We calculate the gap between filled and empty levels, defect formation energy and outward shift of the neighbours of 6 point defects in crystals that contain silicon with PBE, using GPAW, and collect the results in the table below.

```
crystal  crystal structure                                             defect  gap between filled and empty levels (eV)  defect formation energy (eV)  mean outward shift of neighbours (Å)
SiGe                  C2/m  Ge-on-Si antisite (site 1 of 3), cell of 36 atoms                                      0.53                         -0.03                                  0.04
SiGe4                 C2/m  Si-on-Ge antisite (site 4 of 4), cell of 30 atoms                                      0.31                         -0.03                                 -0.04
Si7Ge3                  Cm  Ge-on-Si antisite (site 7 of 7), cell of 30 atoms                                      0.64                         -0.02                                  0.04
Si                     R-3         Si vacancy (site 1 of 2), cell of 31 atoms                                      0.00                          2.62                                 -0.38
Si2Ge                I-4m2        Si vacancy (next to 4 Ge), cell of 29 atoms                                      0.00                          2.76                                 -0.29
Si9Ge5                  C2         Ge vacancy (site 1 of 3), cell of 27 atoms                                      0.00                          3.54                                 -0.38
```

Crystals with a larger gap between filled and empty levels mostly have a larger outward shift of the neighbours as well.